The table lists the mean nearest-neighbour distance and density of states near the Fermi level of 8 films with (100) faces, calculated with PBE in VASP 6.6.1.

| crystal | crystal structure | film | mean nearest-neighbour distance (Å) | DOS within 0.2 eV of the Fermi level (states/eV per atom) |
|---|---|---|---|---|
| NiSi(100) | – | 10 Å, Si at the surface | 2.285 | 0.4 |
| ScCu2IN2(100) | I-4m2 | 8.1 Å | 2.136 | 0.5 |
| SrN2(100) | I4/mmm | 13.5 Å | 1.678 | 0.6 |
| ZrNiP2(100) | P4/nmm | 5.4 Å | 2.385 | 0.7 |
| TiSi(100) | – | 7 Å, Ti at the surface | 2.635 | 0.7 |
| TaPd3(100) | I4/mmm | 7.9 Å | 2.659 | 0.8 |
| Ti5Co2Cu3(100) | – | 8 Å, Co at the surface | 2.482 | 1.1 |
| PtIr(100) | C2/m | 18.0 Å | 2.696 | 1.4 |

Among the listed crystals, mean nearest-neighbour distance is largest for PtIr(100) (2.696 Å) and smallest for SrN2(100) (1.678 Å). A higher density of states near the Fermi level is mostly accompanied by a larger mean nearest-neighbour distance. Compared with NiSi(100), SrN2(100) has a higher density of states near the Fermi level (0.6 states/eV per atom against 0.4 states/eV per atom), while its mean nearest-neighbour distance is smaller (1.678 Å against 2.285 Å).